# Films with (11-20) faces that contain phosphorus: minimum direct gap and surface energy

The table gives calculated values for 19 films with (11-20) faces that contain phosphorus. It shows the minimum direct gap and surface energy. We used PBEsol in GPAW for all of them.

| crystal | crystal structure | film | minimum direct gap (eV) | surface energy (J/m²) |
|---|---|---|---|---|
| Ga3Sb2P(11-20) | P3m1 | 6.3 Å | 0.3 | 0.608 |
| Zn2PI(11-20) | P3m1 | 8.1 Å | 1.9 | 0.324 |
| Mg3P2(11-20) | P-3m1 | 8.3 Å | 0.9 | 0.939 |
| Al2SbP(11-20) | P3m1 | 12.3 Å | 0.9 | 0.528 |
| Na4HgP2(11-20) | R-3m | 5.0 Å | 1.0 | 0.350 |
| ZnSiP2(11-20) | R3m | 7.6 Å | 0.8 | 0.691 |
| AlIn3P4(11-20) | P3m1 | 8.1 Å | 1.7 | 0.644 |
| AlGa2P3(11-20) | P3m1 | 7.7 Å | 1.5 | 0.938 |
| Ba2PCl(11-20) | R-3m | 4.6 Å | 1.3 | 0.514 |
| AlInP2(11-20) | P3m1 | 14.0 Å | 1.6 | 0.705 |
| AlInSbP(11-20) | R3m | 10.7 Å | 0.9 | 0.627 |
| ScAlP2(11-20) | P3m1 | 4.0 Å | 1.8 | 0.773 |
| ZnGeAsP(11-20) | R3m | 7.8 Å | 0.7 | 0.710 |
| AlIn2AsP2(11-20) | P3m1 | 4.1 Å | 2.0 | 0.563 |
| Al3As2P(11-20) | P3m1 | 7.9 Å | 1.3 | 0.842 |
| BeGeAsP(11-20) | R3m | 3.8 Å | 1.4 | 0.715 |
| AlIn2P3(11-20) | P3m1 | 6.1 Å | 0.7 | 0.829 |
| K4ZnP2(11-20) | R-3m | 13.9 Å | 0.5 | 0.329 |
| InP(11-20) | wurtzite | 6.2 Å | 1.5 | 0.671 |

We see no clear link between the surface energy and the minimum direct gap here. A similar surface energy does not mean a similar minimum direct gap. Zn2PI(11-20) and K4ZnP2(11-20) have 0.324 J/m² and 0.329 J/m² for surface energy. For minimum direct gap they have 1.9 eV and 0.5 eV. In the table, the surface energy ranges from 0.324 J/m² for Zn2PI(11-20) to 0.939 J/m² for Mg3P2(11-20). So Mg3P2(11-20) has the highest surface energy and Zn2PI(11-20) the lowest surface energy.